Computed mean nearest-neighbour distance, minimum direct gap and formation energy for crystals of space group Pmm2

The table lists the mean nearest-neighbour distance, minimum direct gap and formation energy of 9 crystals of space group Pmm2, calculated with LDA in SIESTA 5.4.2.

| crystal | mean nearest-neighbour distance (Å) | minimum direct gap (eV) | formation energy (eV/atom) |
|---|---|---|---|
| ScNbBr2N2 | 2.24 | 0.681 | -1.910 |
| BeCd2HgTe4 | 2.61 | 0.722 | -0.193 |
| WMo3Te8 | 2.72 | 0.733 | -0.200 |
| TaSn2SbO6 | 2.04 | 0.800 | -1.950 |
| HfTiN2Cl2 | 2.18 | 0.897 | -2.192 |
| ZrTiN2Cl2 | 2.19 | 0.935 | -2.156 |
| Ca2In2O5 | 2.07 | 1.340 | -2.454 |
| BaCaZr2O6 | 2.14 | 3.469 | -3.809 |
| BaHf2PbO6 | 2.17 | 3.670 | -3.436 |

Formation energy and minimum direct gap are negatively correlated in this set: crystals whose formation energy is higher mostly have a smaller minimum direct gap. The trend does not hold for BeCd2HgTe4 and ScNbBr2N2. Although the formation energy of BeCd2HgTe4, -0.193 eV/atom, is higher than that of ScNbBr2N2, -1.910 eV/atom, the minimum direct gap of BeCd2HgTe4 (0.722 eV) is larger than that of ScNbBr2N2 (0.681 eV). No crystal in the table exceeds the minimum direct gap of BaHf2PbO6 (3.670 eV), and none falls below that of ScNbBr2N2 (0.681 eV). Averaged over the 4 crystals that contain oxygen, the minimum direct gap is 2.320 eV. For the remaining crystals the mean is 0.794 eV.